Calculations with r2SCAN in VASP gave the maximum atomic spin moment and density of states near the Fermi level of 6 point defects in crystals that contain manganese, which are listed here. The crystal structures had been relaxed beforehand with PBEsol.

| crystal | crystal structure | defect | max. spin moment of an atom (μB) | DOS within 0.4 eV of the Fermi level (states/eV per atom) |
|---|---|---|---|---|
| MnCuSb | I-4m2 | Bi-doped, cell of 24 atoms | 4.170 | 0.192 |
| MnAl2FeRh4 | P4/mmm | Rh vacancy, cell of 31 atoms | 3.878 | 0.301 |
| MnAlGe | P4/nmm | Al vacancy, cell of 23 atoms | 2.432 | 0.408 |
| LaMn2Si2 | I4/mmm | 25% Sb, −1.5% biaxial strain in the (001) plane | 2.341 | 0.492 |
| Mn2CdSi | P4/mmm | 25% In | 2.843 | 0.593 |
| Mn3AlC | Pm-3m | 12.5% B | 2.377 | 0.704 |

As a rule, though with exceptions, the crystals with a larger maximum atomic spin moment have a lower density of states near the Fermi level. The tendency does not hold for Mn2CdSi with 25% In and the Al vacancy in MnAlGe. Although Mn2CdSi with 25% In has the larger maximum atomic spin moment, 2.843 μB compared with 2.432 μB, its density of states near the Fermi level of 0.593 states/eV per atom is higher than the 0.408 states/eV per atom of the Al vacancy in MnAlGe. Bi-doped MnCuSb shows the largest maximum atomic spin moment, 4.170 μB, while LaMn2Si2 with 25% Sb shows the smallest maximum atomic spin moment, 2.341 μB. Although LaMn2Si2 with 25% Sb and Mn3AlC with 12.5% B differ little in maximum atomic spin moment, with 2.341 μB and 2.377 μB, the density of states near the Fermi level is 0.492 states/eV per atom for LaMn2Si2 with 25% Sb and 0.704 states/eV per atom for Mn3AlC with 12.5% B.